Here we look at 7 films with (110) faces. Their surface energy and work function were calculated with PBE in GPAW and are given in the table.

<table>
<tr><th>crystal</th><th>crystal structure</th><th>film</th><th>surface energy (J/m²)</th><th>work function (eV)</th></tr>
<tr><td>In(110)</td><td>I4/mmm</td><td>12.2 Å</td><td>0.337</td><td>3.89</td></tr>
<tr><td>GaBi(110)</td><td>zinc blende</td><td>11.4 Å</td><td>0.334</td><td>4.12</td></tr>
<tr><td>VCoSi(110)</td><td>half-Heusler</td><td>5.7 Å</td><td>2.680</td><td>4.42</td></tr>
<tr><td>NiPdGe2(110)</td><td>Pmm2</td><td>4.8 Å</td><td>0.637</td><td>4.65</td></tr>
<tr><td>AlRu(110)</td><td>CsCl type</td><td>10.6 Å</td><td>2.237</td><td>4.72</td></tr>
<tr><td>Al2CoPt(110)</td><td>P4/mmm</td><td>6.4 Å</td><td>1.445</td><td>4.85</td></tr>
<tr><td>GaAlAs2(110)</td><td>P4/mmm</td><td>5.4 Å</td><td>0.281</td><td>5.08</td></tr>
</table>

Knowing the work function of a crystal here tells us little about its surface energy. If we split the table, the 3 crystals that contain aluminium come to a mean work function of 4.88 eV, compared with 4.27 eV for the others.